## Work function and density of states near the Fermi level of films that contain lithium

The following table holds 13 films that contain lithium. For each of them the work function and density of states near the Fermi level were calculated with r2SCAN, and the program used was GPAW. We did not relax the structures with the same method: that step had already been done with PBE.

```
crystal         crystal structure                     film  work function (eV)  DOS within 0.2 eV of the Fermi level (states/eV per atom)
Ca2Li(110)                      –   7 Å, Ca at the surface                3.70                                                       1.39
Li3Y2Ag5(110)                   –   11 Å, Y at the surface                3.01                                                       0.62
LiHg(001)                       –   8 Å, Li at the surface                3.09                                                       0.48
Li3In(100)                 I4/mmm                    6.3 Å                3.31                                                       0.42
LiCuPb(11-20)            P6_3/mmc                    7.0 Å                4.13                                                       0.39
LiGa2Ru(110)              Heusler                    8.6 Å                4.32                                                       0.37
Li5Al9Pb6(100)                  –  10 Å, Pb at the surface                3.77                                                       0.37
LiAl3(100)                      –  10 Å, Al at the surface                4.11                                                       0.36
LiAg2(110)                      –   7 Å, Ag at the surface                3.97                                                       0.32
LiAg(110)                       –  11 Å, Li at the surface                3.55                                                       0.29
LiGaAgPTe(110)                  –  10 Å, Ag at the surface                4.83                                                       0.27
LiAl(110)                       –  11 Å, Li at the surface                4.10                                                       0.23
Li2GaPTe(110)                   –  10 Å, Li at the surface                4.69                                                       0.22
```

Of all the crystals in the table, LiGaAgPTe(110) has the largest work function, 4.83 eV, and Li3Y2Ag5(110) the smallest, 3.01 eV. If we compare two crystals, the one with the higher density of states near the Fermi level will in most cases have the smaller work function.

LiCuPb(11-20) and LiAg(110) go against this. Although LiCuPb(11-20) has the higher density of states near the Fermi level of the two (0.39 states/eV per atom and 0.29 states/eV per atom), its work function of 4.13 eV is larger than the 3.55 eV of LiAg(110). A further exception is found for LiGa2Ru(110) and LiAl(110). The density of states near the Fermi level of LiGa2Ru(110) is higher (0.37 states/eV per atom against 0.23 states/eV per atom), but its work function of 4.32 eV is larger than the 4.10 eV of LiAl(110). If we take the 3 crystals that contain gallium, their work function averages 4.61 eV. For the rest of the table the average is 3.67 eV.